Calculated transverse speed of sound, isotopically pure lattice thermal conductivity at 300 K and longitudinal speed of sound of crystals of space group R3m that contain sulfur

In this example we computed the transverse speed of sound, isotopically pure lattice thermal conductivity at 300 K and longitudinal speed of sound of 12 crystals of space group R3m that contain sulfur. Every calculation used PBEsol and was run in the unnamed plane-wave code.

| crystal | transverse speed of sound (km/s) | lattice thermal conductivity at 300 K, single isotopes (W/(m K)) | longitudinal speed of sound (km/s) |
|---|---|---|---|
| CuGeAsS | 2.65 | 18.1 | 4.97 |
| Al4CdAs4S | 2.95 | 16.5 | 5.40 |
| Zn3CdSeS3 | 2.41 | 12.1 | 4.76 |
| Zn5Cd2S7 | 2.49 | 9.9 | 4.94 |
| Zn5TeSeS3 | 2.49 | 9.4 | 4.70 |
| Zn5Te2Se2S | 2.25 | 8.9 | 4.21 |
| Cd5Se4S | 1.69 | 7.0 | 3.68 |
| Mg2Cd2TeS3 | 2.02 | 4.2 | 4.29 |
| Cd5Te2Se2S | 1.61 | 3.8 | 3.46 |
| Cd5TeSeS3 | 1.71 | 3.5 | 3.74 |
| Zn5Cd2Te6S | 1.87 | 1.8 | 3.64 |
| Hg5Se4S | 1.34 | 0.9 | 3.01 |

Next we compared the transverse speed of sound with the longitudinal speed of sound. Crystals with a higher transverse speed of sound mostly had a higher longitudinal speed of sound as well, though not in every case. The trend did not hold for every pair. Zn5TeSeS3 had the higher transverse speed of sound (2.49 km/s against 2.41 km/s), yet its longitudinal speed of sound (4.70 km/s) was lower than that of Zn3CdSeS3 (4.76 km/s). The mean longitudinal speed of sound was 3.94 km/s for the 7 crystals that contain selenium and 4.65 km/s for all the others. Of all the crystals, Al4CdAs4S had the highest longitudinal speed of sound (5.40 km/s), while Hg5Se4S had the lowest (3.01 km/s).